Computed with PBEsol (unnamed code): isotopically pure lattice thermal conductivity at 300 K and minimum optical phonon frequency for 9 crystals of space group P3m1. The mean atomic mass is not a computed result, it follows from the formula.

```json
[
  {"crystal": "Hg3Se2S", "lattice thermal conductivity at 300 K, single isotopes (W/(m K))": 0.70, "mean atomic mass (u)": 131.96, "min. optical phonon at Γ (cm⁻¹)": 16},
  {"crystal": "Cd2HgTe3", "lattice thermal conductivity at 300 K, single isotopes (W/(m K))": 2.30, "mean atomic mass (u)": 134.70, "min. optical phonon at Γ (cm⁻¹)": 22},
  {"crystal": "ZnCd5Te6", "lattice thermal conductivity at 300 K, single isotopes (W/(m K))": 4.14, "mean atomic mass (u)": 116.09, "min. optical phonon at Γ (cm⁻¹)": 19},
  {"crystal": "Mg2Zn2TeS3", "lattice thermal conductivity at 300 K, single isotopes (W/(m K))": 5.08, "mean atomic mass (u)": 50.39, "min. optical phonon at Γ (cm⁻¹)": 35},
  {"crystal": "MgZn3Te4", "lattice thermal conductivity at 300 K, single isotopes (W/(m K))": 9.79, "mean atomic mass (u)": 91.36, "min. optical phonon at Γ (cm⁻¹)": 29},
  {"crystal": "Zn6SeS5", "lattice thermal conductivity at 300 K, single isotopes (W/(m K))": 19.78, "mean atomic mass (u)": 52.63, "min. optical phonon at Γ (cm⁻¹)": 38},
  {"crystal": "Al6SbAs4P", "lattice thermal conductivity at 300 K, single isotopes (W/(m K))": 26.88, "mean atomic mass (u)": 51.19, "min. optical phonon at Γ (cm⁻¹)": 38},
  {"crystal": "Ga3AlAs4", "lattice thermal conductivity at 300 K, single isotopes (W/(m K))": 29.32, "mean atomic mass (u)": 66.98, "min. optical phonon at Γ (cm⁻¹)": 48},
  {"crystal": "Al5GaAs6", "lattice thermal conductivity at 300 K, single isotopes (W/(m K))": 41.52, "mean atomic mass (u)": 54.51, "min. optical phonon at Γ (cm⁻¹)": 42}
]
```

- The isotopically pure lattice thermal conductivity at 300 K and the minimum optical phonon frequency tend to move together: higher isotopically pure lattice thermal conductivity at 300 K, higher minimum optical phonon frequency.
- One exception is ZnCd5Te6. Its isotopically pure lattice thermal conductivity at 300 K is higher than that of Cd2HgTe3 (4.14 W/(m K) vs 2.30 W/(m K)), but its minimum optical phonon frequency is lower (19 cm⁻¹ vs 22 cm⁻¹).
- The minimum optical phonon frequency ranges from 16 cm⁻¹ for Hg3Se2S to 48 cm⁻¹ for Ga3AlAs4.